## Table of density and mean nearest-neighbour distance for crystals that contain sulfur

This table gives calculated density and mean nearest-neighbour distance for 15 crystals that contain sulfur. The method is rev-vdW-DF2, and the program is VASP. No calculation enters the mean atomic mass, which is fixed by the formula of each crystal.

```json
[
  {"crystal": "WMoTeSe2S (P3m1)", "density (g/cm³)": 7.886, "mean nearest-neighbour distance (Å)": 2.54, "mean atomic mass (u)": 99.6},
  {"crystal": "Zn3In2S6 (P3m1)", "density (g/cm³)": 4.295, "mean nearest-neighbour distance (Å)": 2.39, "mean atomic mass (u)": 56.2},
  {"crystal": "W2Sn2Te3S5 (P3m1)", "density (g/cm³)": 6.989, "mean nearest-neighbour distance (Å)": 2.71, "mean atomic mass (u)": 95.7},
  {"crystal": "VPtS4 (P2/m)", "density (g/cm³)": 5.735, "mean nearest-neighbour distance (Å)": 2.38, "mean atomic mass (u)": 62.4},
  {"crystal": "Mo4Se3S5 (P3m1)", "density (g/cm³)": 5.750, "mean nearest-neighbour distance (Å)": 2.44, "mean atomic mass (u)": 65.1},
  {"crystal": "GeSb2Te3S (R3m)", "density (g/cm³)": 6.009, "mean nearest-neighbour distance (Å)": 2.90, "mean atomic mass (u)": 104.4},
  {"crystal": "CdSn5S6 (Cmm2)", "density (g/cm³)": 4.986, "mean nearest-neighbour distance (Å)": 2.66, "mean atomic mass (u)": 74.9},
  {"crystal": "Ge3PbTe3S (Pm)", "density (g/cm³)": 6.291, "mean nearest-neighbour distance (Å)": 2.69, "mean atomic mass (u)": 105.0},
  {"crystal": "TaMo3Se4S4 (P3m1)", "density (g/cm³)": 6.480, "mean nearest-neighbour distance (Å)": 2.49, "mean atomic mass (u)": 76.1},
  {"crystal": "H2S (P4_2nm)", "density (g/cm³)": 1.325, "mean nearest-neighbour distance (Å)": 1.36, "mean atomic mass (u)": 11.4},
  {"crystal": "Sn2SbAsTe4S (C2/m)", "density (g/cm³)": 6.096, "mean nearest-neighbour distance (Å)": 2.94, "mean atomic mass (u)": 108.5},
  {"crystal": "CdHgS2 (P3m1)", "density (g/cm³)": 6.022, "mean nearest-neighbour distance (Å)": 2.56, "mean atomic mass (u)": 94.3},
  {"crystal": "Ge4Se3S (Pc)", "density (g/cm³)": 5.079, "mean nearest-neighbour distance (Å)": 2.54, "mean atomic mass (u)": 69.9},
  {"crystal": "ZnGa2S4 (I-4)", "density (g/cm³)": 3.797, "mean nearest-neighbour distance (Å)": 2.31, "mean atomic mass (u)": 47.6},
  {"crystal": "NbSeS (P-3m1)", "density (g/cm³)": 5.566, "mean nearest-neighbour distance (Å)": 2.52, "mean atomic mass (u)": 68.0}
]
```

Crystals with a larger mean nearest-neighbour distance mostly have a higher mean atomic mass as well. Compare CdSn5S6 with WMoTeSe2S: a larger mean nearest-neighbour distance for CdSn5S6 (2.66 Å against 2.54 Å) comes with a lower mean atomic mass (74.9 u against 99.6 u). The trend also fails for Ge4Se3S relative to TaMo3Se4S4. Although its mean nearest-neighbour distance is larger (2.54 Å versus 2.49 Å), Ge4Se3S has a mean atomic mass of 69.9 u, which is lower than the 76.1 u of TaMo3Se4S4. The mean nearest-neighbour distance ranges from 1.36 Å for H2S to 2.94 Å for Sn2SbAsTe4S.